Effective electron mass and band gap of crystals that contain boron

We calculated the effective electron mass and band gap of 6 crystals that contain boron. The method was LDA, and the program was SIESTA. We did not relax the structures again. They had been relaxed with rVV10 before. The mean atomic mass is not a calculated result. It follows from the formula.

```
crystal,structure,mean atomic mass (u),electron mass (mₑ),band gap (eV)
BN,P6_3/mmc,12.41,0.5,3.386
AlGaBN3,P-3m1,24.92,0.9,1.739
AlB5As6,P-62m,44.21,0.3,0.472
AlB5P6,P-62m,22.24,0.3,0.381
ScBN2,Pmma,20.95,0.3,0.354
InBN2,Pmma,38.41,0.2,0.338
```

The band gap ranges from 0.338 eV for InBN2 to 3.386 eV for BN. In most cases, a crystal with a larger band gap also has a larger effective electron mass. This is a tendency, not a law. Compare BN and AlGaBN3: band gap 3.386 eV and 1.739 eV, effective electron mass 0.5 mₑ and 0.9 mₑ. Here the crystal with the larger band gap has the smaller effective electron mass, against the trend. Measured band gaps are usually larger than those from LDA.